Calculations with UPET at the PET-OMAD-S level supply the formation energy and mean nearest-neighbour distance of the 13 crystals that contain magnesium assembled in the table.

\begin{tabular}{lrrr}
\hline
crystal & structure & formation energy (eV/atom) & mean nearest-neighbour distance (Å) \\
\hline
MgZnSi2N4 & Pc & -1.12 & 1.82 \\
Mg2GeSnN4 & Pc & -0.57 & 1.97 \\
Mg4Cd4Te3SeS4 & Imm2 & -0.81 & 2.55 \\
Mg2Cd4Se5S & P3m1 & -0.79 & 2.58 \\
Mg4CuAs3 & P-6m2 & -0.23 & 2.64 \\
Mg3Ru2 & P4\_132 & -0.09 & 2.69 \\
Mg8Te3Se4S & R-3m & -1.08 & 2.77 \\
MgZnGe2Te6 & Pm & -0.17 & 2.77 \\
Mg6SiSn2 & Immm & -0.19 & 2.79 \\
SrMg2Si2 & P-3m1 & -0.06 & 2.81 \\
MgZn & CsCl type & -0.08 & 2.82 \\
MgInAg2 & Heusler & -0.18 & 2.88 \\
SrMg2 & I4/mmm & -0.03 & 3.27 \\
\hline
\end{tabular}

Taken together, the entries show the formation energy growing with the mean nearest-neighbour distance in most cases, so that a larger mean nearest-neighbour distance mostly goes with a higher formation energy. One departure from the trend concerns Mg8Te3Se4S and Mg2GeSnN4. Although the mean nearest-neighbour distance of Mg8Te3Se4S is larger, at 2.77 Å compared with 1.97 Å, its formation energy is lower, -1.08 eV/atom against -0.57 eV/atom. At one end of the range of formation energies stands SrMg2 with -0.03 eV/atom, at the other MgZnSi2N4 with -1.12 eV/atom. A similar mean nearest-neighbour distance does not guarantee a similar formation energy: Mg8Te3Se4S and SrMg2Si2, with 2.77 Å and 2.81 Å, have formation energies of -1.08 eV/atom and -0.06 eV/atom.